## Surface energy and work function of films that contain vanadium

For 9 films that contain vanadium, the following table gives the surface energy and work function as calculated with r2SCAN in the unnamed plane-wave code.

```
crystal	crystal structure	film	surface energy (J/m²)	work function (eV)
Nb2VWO8(010)	Cmm2	3.4 Å	1.095	4.80
VRu(110)	CsCl type	16.8 Å	2.446	4.64
TiVSi4(010)	Amm2	3.5 Å	2.150	4.64
VAl3(100)	I4/mmm	5.7 Å	2.097	4.46
VSi2(11-20)	P6_222	9.8 Å	2.323	4.34
Nb2V2CN3(100)	Imm2	7.2 Å	3.010	4.15
V3Al2WC2(11-20)	P3m1	4.4 Å	2.781	4.04
V3GeN(110)	Cmcm	8.6 Å	2.360	3.87
V2C(11-20)	CdI2 type	7.1 Å	3.673	3.60
```

The work function and the surface energy mostly pull in opposite directions here: a larger work function usually comes with a lower surface energy. Not all crystals follow this pattern. The work function is larger for VRu(110) (4.64 eV) than for VSi2(11-20) (4.34 eV), whereas the surface energy of VRu(110) (2.446 J/m²) is higher than that of VSi2(11-20) (2.323 J/m²). The mean work function is 3.93 eV among the 3 crystals that contain carbon, compared with 4.46 eV among the rest. Looking down the work function column, the largest value belongs to Nb2VWO8(010) (4.80 eV) and the smallest to V2C(11-20) (3.60 eV).